## Computed band gap, ionisation energy and electron affinity of single layers

The table lists the band gap, ionisation energy and electron affinity of 8 single layers, calculated with PBEsol+SOC in VASP 6.6.1. The geometries were taken from an earlier relaxation with PBEsol.

```
crystal,band gap (eV),ionisation energy (eV),electron affinity (eV)
LiBr,5.218,7.22,2.006
WS2,1.657,5.50,3.840
Al2SeS,1.979,6.05,4.075
AgBr,1.645,6.21,4.568
CrCl3,1.759,6.48,4.716
PbBi2Te4,0.362,5.29,4.923
BaBi2Te4,0.523,5.51,4.990
ZrSeS,0.343,5.70,5.359
```

The extremes of the ionisation energy were 7.22 eV for LiBr and 5.29 eV for PbBi2Te4. The band gap tended to rise with the ionisation energy. The comparison of ZrSeS with WS2 ran counter to this: an ionisation energy of 5.70 eV against 5.50 eV came with a band gap of 0.343 eV against 1.657 eV, so the band gap of ZrSeS was smaller.